The table contains 11 point defects in crystals that contain boron. For each crystal it shows the maximum gap near the Fermi level and distance to the site's neighbours, calculated with PBEsol in VASP.

<table>
<tr><th>crystal</th><th>crystal structure</th><th>defect</th><th>max. gap near the Fermi level (eV)</th><th>mean distance to neighbours (Å)</th></tr>
<tr><td>Mg3B2O6</td><td>Pnnm</td><td>Ca-doped, cell of 44 atoms</td><td>5.067</td><td>2.2672</td></tr>
<tr><td>BPO4</td><td>I-4</td><td>Hg-doped, cell of 48 atoms</td><td>4.038</td><td>2.1065</td></tr>
<tr><td>AlInB4N6</td><td>Cm</td><td>Zn-doped, cell of 36 atoms</td><td>2.809</td><td>1.9446</td></tr>
<tr><td>Sr2BBrN2</td><td>R-3m</td><td>S-doped, cell of 24 atoms</td><td>2.567</td><td>3.0770</td></tr>
<tr><td>AlGaB3N5</td><td>R3m</td><td>Zn-doped, cell of 40 atoms</td><td>2.475</td><td>1.9023</td></tr>
<tr><td>BP</td><td>zinc blende</td><td>S-doped, cell of 54 atoms</td><td>1.048</td><td>1.9757</td></tr>
<tr><td>B6AsP5</td><td>Cm</td><td>C-doped, cell of 36 atoms</td><td>0.976</td><td>1.6986</td></tr>
<tr><td>B6P5N</td><td>Cm</td><td>6.67% S</td><td>0.969</td><td>1.9771</td></tr>
<tr><td>B3Sb2P</td><td>P3m1</td><td>S-doped, +1% biaxial strain in the (0001) plane, cell of 24 atoms</td><td>0.303</td><td>2.0400</td></tr>
<tr><td>B2PN</td><td>R3m</td><td>Ge-doped, cell of 28 atoms</td><td>0.289</td><td>1.9583</td></tr>
<tr><td>AlBAs2</td><td>P-4m2</td><td>8.33% Si</td><td>0.232</td><td>2.3545</td></tr>
</table>

Of all crystals in the table, S-doped Sr2BBrN2 has the largest distance to the site's neighbours and C-doped B6AsP5 the smallest. Knowing the maximum gap near the Fermi level of a crystal in this table does not tell us much about its distance to the site's neighbours.